Here we look at 18 crystals that contain selenium. Their volume per atom and band gap were calculated with PBE+D3(BJ), using Quantum ESPRESSO, and are given in the table. Only the mean atomic mass is not a calculated result here. It follows from the formula alone.

| crystal | structure | volume per atom (Å³) | mean atomic mass (u) | band gap (eV) |
|---|---|---|---|---|
| SeO2 | Pmc2_1 | 14.74 | 36.99 | 3.527 |
| SiSeS | P3m1 | 19.29 | 46.37 | 0.593 |
| KSe3Cl | R3m | 30.60 | 62.29 | 0.678 |
| Al2TeSe2 | R3m | 22.71 | 67.90 | 0.000 |
| CuSe | NiAs type | 16.35 | 71.26 | 0.000 |
| ZnSe | P6_222 | 20.36 | 72.18 | 0.681 |
| In2SeS2 | P-3m1 | 27.08 | 74.55 | 0.000 |
| SnSeS | P2_1/m | 24.07 | 76.58 | 0.614 |
| AlAuSeO | R3m | 16.64 | 79.73 | 0.000 |
| GeSnSe4 | P2/m | 23.80 | 84.54 | 0.000 |
| CdSe | zinc blende | 28.66 | 95.69 | 0.542 |
| Sn2Pb2Se3S3 | C2/m | 24.91 | 98.49 | 0.000 |
| Cd2TeSe | R3m | 31.24 | 107.85 | 0.213 |
| GaBiTeSe2 | R3m | 26.52 | 112.85 | 0.000 |
| Bi2Se3 | R-3m | 28.13 | 130.97 | 0.153 |
| Bi2TeSeS | R3m | 28.67 | 131.32 | 0.206 |
| BiSeI | Pnma | 31.95 | 138.28 | 1.458 |
| Bi2Se | P-3m1 | 30.14 | 165.64 | 0.000 |

- Crystals with a larger volume per atom mostly also have a higher mean atomic mass.
- One case that goes against this is KSe3Cl compared with GeSnSe4. With a volume per atom of 30.60 Å³ against 23.80 Å³, KSe3Cl has the larger volume per atom, but its mean atomic mass of 62.29 u is lower than the 84.54 u of GeSnSe4.
- For the 5 crystals in the table that contain bismuth, the mean volume per atom comes to 29.08 Å³. For all the others it is 23.11 Å³.

In general, PBE+D3(BJ) gives band gaps that are smaller than what is measured.